Minimum direct gap and electron affinity of films with (11-20) faces

For 16 films with (11-20) faces, the table gives the minimum direct gap and electron affinity as calculated with PBE in GPAW.

<table>
<tr><th>crystal</th><th>crystal structure</th><th>film</th><th>minimum direct gap (eV)</th><th>electron affinity (eV)</th></tr>
<tr><td>RbClO3(11-20)</td><td>R3m</td><td>9.1 Å</td><td>5.2</td><td>1.2</td></tr>
<tr><td>ZnBeSe2(11-20)</td><td>P3m1</td><td>3.9 Å</td><td>3.4</td><td>2.9</td></tr>
<tr><td>SiGe(11-20)</td><td>R-3m</td><td>7.9 Å, H-capped</td><td>1.1</td><td>3.5</td></tr>
<tr><td>CdPbTe2(11-20)</td><td>R-3m</td><td>4.5 Å</td><td>1.5</td><td>3.9</td></tr>
<tr><td>AlGa3SbAs3(11-20)</td><td>P3m1</td><td>8.3 Å</td><td>1.4</td><td>3.9</td></tr>
<tr><td>InAu2BiSb2(11-20)</td><td>R3m</td><td>4.6 Å</td><td>0.7</td><td>3.9</td></tr>
<tr><td>GeTe(11-20)</td><td>R3m</td><td>8.4 Å</td><td>0.8</td><td>4.1</td></tr>
<tr><td>Mg2ZnCdO4(11-20)</td><td>P3m1</td><td>8.4 Å</td><td>1.6</td><td>4.1</td></tr>
<tr><td>GeSnTeSe(11-20)</td><td>R3m</td><td>6.3 Å</td><td>0.9</td><td>4.2</td></tr>
<tr><td>ZnSiN2(11-20)</td><td>R3m</td><td>6.1 Å</td><td>1.5</td><td>4.2</td></tr>
<tr><td>B2SbP(11-20)</td><td>P3m1</td><td>3.5 Å</td><td>0.8</td><td>4.4</td></tr>
<tr><td>Li5Ga5Te8Se2(11-20)</td><td>–</td><td>11 Å, Se at the surface</td><td>0.7</td><td>4.5</td></tr>
<tr><td>MgHg2SeS2(11-20)</td><td>P3m1</td><td>8.5 Å</td><td>1.3</td><td>4.6</td></tr>
<tr><td>AlGa2SbP2(11-20)</td><td>P3m1</td><td>6.1 Å</td><td>0.3</td><td>4.7</td></tr>
<tr><td>LiGaTe2(11-20)</td><td>R3m</td><td>19.8 Å</td><td>0.3</td><td>4.8</td></tr>
<tr><td>BP(11-20)</td><td>R-3m</td><td>9.7 Å</td><td>0.7</td><td>4.9</td></tr>
</table>

Crystals with a larger minimum direct gap tend to have a smaller electron affinity, although the trend is not strict. The tendency does not hold for MgHg2SeS2(11-20) and InAu2BiSb2(11-20). With a minimum direct gap of 1.3 eV, MgHg2SeS2(11-20) exceeds InAu2BiSb2(11-20) (0.7 eV) in this respect, but its electron affinity of 4.6 eV is larger than that of InAu2BiSb2(11-20), which is 3.9 eV.